We calculated the net spin moment per atom and formation energy of 10 crystals that contain europium with PBE in the unnamed code, and the results are listed below. The mean atomic mass is included for reference and follows from the formula alone.

```
crystal            net moment per atom (μB)  formation energy (eV/atom)  mean atomic mass (u)
CaEu (WC type)                         3.76                        0.00                  96.0
Eu2MnCrBi4 (Imm2)                      0.04                       −0.32                 155.8
NaEuInHg (P4/nmm)                      1.78                       −0.35                 122.6
Sr3EuSi8 (R32)                         0.57                       −0.38                  53.3
BaEuSi4 (P-3m1)                        1.15                       −0.44                  66.9
EuPd2As2 (P4/mmm)                      1.37                       −0.78                 102.9
Eu4HgSnS6 (P-3m1)                      2.33                       −1.50                  93.3
Eu3Te2S (P-3m1)                        3.50                       −1.83                 123.9
EuGdO2 (R3m)                           3.62                       −2.71                  85.3
EuGd2O3 (Imm2)                         0.00                       −2.71                  85.7
```

For these crystals, the net spin moment per atom and the mean atomic mass appear to vary independently of each other. Of all the crystals in the table, CaEu has the largest net spin moment per atom at 3.76 μB, while EuGd2O3 has the smallest net spin moment per atom at 0.00 μB.